This table holds the volume per atom and Poisson's ratio of 9 crystals of space group P4/mmm. The numbers come from PET-OMat-S calculations run in UPET 0.3.1.

| crystal | volume per atom (Å³) | Poisson's ratio |
|---|---|---|
| TiTaCo6 | 11.72 | 0.284 |
| Zn2CoAu | 13.99 | 0.362 |
| Ge2TeS | 24.02 | 0.255 |
| La2AlCoO6 | 11.09 | 0.237 |
| Ti3NbCu2 | 15.60 | 0.412 |
| Cd2TeS | 25.13 | 0.292 |
| ZnPbS2 | 22.46 | 0.271 |
| TiTaRu2 | 15.26 | 0.353 |
| SmTi2AlN | 17.21 | 0.281 |

The Poisson's ratio spans from 0.237 for La2AlCoO6 to 0.412 for Ti3NbCu2. We find no clear link between volume per atom and Poisson's ratio in this data. 4 crystals in the table contain titanium. Their mean Poisson's ratio is 0.333. For the others, the mean is 0.283.